Results for films with (110) faces: electron affinity, surface energy and ionisation energy

Below are 12 films with (110) faces with their electron affinity, surface energy and ionisation energy, each calculated with LDA using VASP.

| crystal | crystal structure | film | electron affinity (eV) | surface energy (J/m²) | ionisation energy (eV) |
|---|---|---|---|---|---|
| K3Sb(110) | Fm-3m | 17.4 Å | 2.47 | 0.305 | 2.916 |
| SrO(110) | rock salt | 9.0 Å | 1.67 | 1.433 | 3.351 |
| LuPtBi(110) | half-Heusler | 9.2 Å | 3.94 | 1.288 | 4.007 |
| TaC(110) | zinc blende | 6.7 Å | 4.44 | 2.538 | 4.498 |
| GaSb(110) | zinc blende | 8.6 Å | 4.25 | 0.650 | 4.699 |
| InSb(110) | zinc blende | 6.9 Å | 4.74 | 0.548 | 4.771 |
| InP(110) | zinc blende | 10.3 Å | 4.42 | 0.792 | 5.331 |
| ZnTe(110) | zinc blende | 4.2 Å | 3.23 | 0.369 | 5.489 |
| ZnSnP2(110) | I-42d | 3.9 Å | 4.49 | 0.765 | 5.525 |
| Ga2S3(110) | Imm2 | 13.7 Å | 4.42 | 0.577 | 6.566 |
| BN(110) | zinc blende | 12.8 Å | 4.52 | 3.482 | 6.922 |
| HfSiO4(110) | I4_1/amd | 9.2 Å | 3.73 | 1.638 | 8.200 |

The table places BN(110) at the top in surface energy with 3.482 J/m² and K3Sb(110) at the bottom with 0.305 J/m². Knowing the ionisation energy of a crystal here says little about its surface energy. Among the crystals that contain antimony, 3 in number, the surface energy averages 0.501 J/m². Among the rest it averages 1.431 J/m².